# A computational survey of effective hole mass and band gap in crystals that contain niobium

Calculated values of the effective hole mass and band gap are presented for 13 crystals that contain niobium. The calculations were carried out with SIESTA at the PBE level. All structures had been optimised with PBEsol before the present calculations. Unlike the other columns, the mean atomic mass is determined by the formula and not by calculation. As is typical of PBE, the calculated band gaps are expected to lie below experimental values.

```
crystal	structure	mean atomic mass (u)	hole mass (mₑ)	band gap (eV)
Ba3Nb2PbO9	P-3m1	63	0.59	2.178
LaNbPb2S3O3	Pmm2	79	1.01	1.542
NbAsO4	Cmmm	39	1.44	0.336
NbZn2BiN4	Pm	61	0.66	0.843
TaNbAl2O8	Cm	38	2.82	3.615
YNbO4	P2/c	41	1.74	3.337
YNbSi2O8	I-4	30	1.51	2.698
LiNbO3	R-3c	30	1.84	2.467
TaNbO5	Pmc2_1	51	1.75	1.753
LaNbPb2S5O	Pmm2	82	0.51	0.917
Hf2NbAlO8	Cmm2	50	1.92	2.471
KLiTaNbO6	R3	42	1.83	2.643
LaYNb2O8	P2	45	1.91	3.322
```

- A larger effective hole mass is, for the most part, accompanied by a larger band gap.
- Comparing Hf2NbAlO8 with YNbO4 illustrates a departure from the trend. With an effective hole mass of 1.92 mₑ against 1.74 mₑ, Hf2NbAlO8 might be expected to follow the pattern, yet its band gap of 2.471 eV is smaller than the 3.337 eV found for YNbO4.
- For YNbO4 and TaNbO5, the effective hole mass differs only slightly (1.74 mₑ versus 1.75 mₑ), while the band gap differs clearly (3.337 eV versus 1.753 eV).